What follows is a table of 9 crystals that contain magnesium together with their formation energy and volume per atom, each value calculated with PBE in VASP.

| crystal | structure | formation energy (eV/atom) | volume per atom (Å³) |
|---|---|---|---|
| DyMgCr | Pnma | 0.300 | 23.3 |
| MgHf | WC type | 0.148 | 21.9 |
| MgAl | Imma | 0.015 | 19.4 |
| Mg14CdSb | P-6m2 | -0.047 | 22.7 |
| Mg2ZnGe | Cmcm | -0.087 | 19.2 |
| MgSiN2 | Ima2 | -0.837 | 12.0 |
| K2MgGeO4 | F-43m | -1.894 | 18.7 |
| MgTaO3 | cubic perovskite | -2.245 | 12.8 |
| Ca3MgF8 | Pm-3m | -3.764 | 13.1 |

In general, a higher formation energy goes along with a larger volume per atom in these crystals, with some exceptions. One exception is MgSiN2 compared with Ca3MgF8. Although the formation energy of MgSiN2 is higher, at -0.837 eV/atom against -3.764 eV/atom, its volume per atom of 12.0 Å³ is smaller than the 13.1 Å³ of Ca3MgF8. Looking at the formation energy column, DyMgCr stands at the top with 0.300 eV/atom, whereas Ca3MgF8, at -3.764 eV/atom, has the lowest formation energy of the table.

With PBE, the calculated volumes are usually a little larger than measured, so the densities are a little too low.